For 10 films that contain cobalt, the surface energy, work function, mean nearest-neighbour distance and density of states near the Fermi level were calculated with PBEsol. The calculations were run in GPAW 26.7.0, and the results are collected in the table.

```
crystal,crystal structure,film,surface energy (J/m²),work function (eV),mean nearest-neighbour distance (Å),DOS within 0.2 eV of the Fermi level (states/eV per atom)
CoPd(10-10),NiAs type,9.2 Å,1.8,5.00,2.51,1.2
CoCu(11-20),R-3m,6.2 Å,2.3,4.61,2.38,1.0
ZrCo2Si2(100),I4/mmm,9.3 Å,2.9,4.60,2.33,0.9
CoCu3(110),Pmmm,6.1 Å,1.8,4.96,2.43,0.8
FeCo(001),Imma,7.9 Å,2.6,5.01,2.39,0.8
LiCoAs(001),P4/nmm,6.1 Å,0.4,2.98,2.44,0.8
LaCo2As2(101),I4/mmm,7.5 Å,1.2,4.34,2.40,0.7
TiAlCoCu(110),P4mm,6.0 Å,1.9,4.29,2.43,0.6
FeCo2Si(110),Heusler,7.8 Å,2.2,4.95,2.36,0.6
CoSi2(110),fluorite,15.0 Å,2.0,4.97,2.30,0.4
```

- For ZrCo2Si2(100), a surface energy of 2.9 J/m² is calculated, which is the highest in the table. The lowest surface energy is that of LiCoAs(001), 0.4 J/m².
- A tendency can be seen for the mean nearest-neighbour distance to be smaller in crystals whose surface energy is higher.
- An exception is found for FeCo(001) and CoSi2(110): the surface energy of FeCo(001) is higher (2.6 J/m² against 2.0 J/m²), yet its mean nearest-neighbour distance is larger (2.39 Å against 2.30 Å).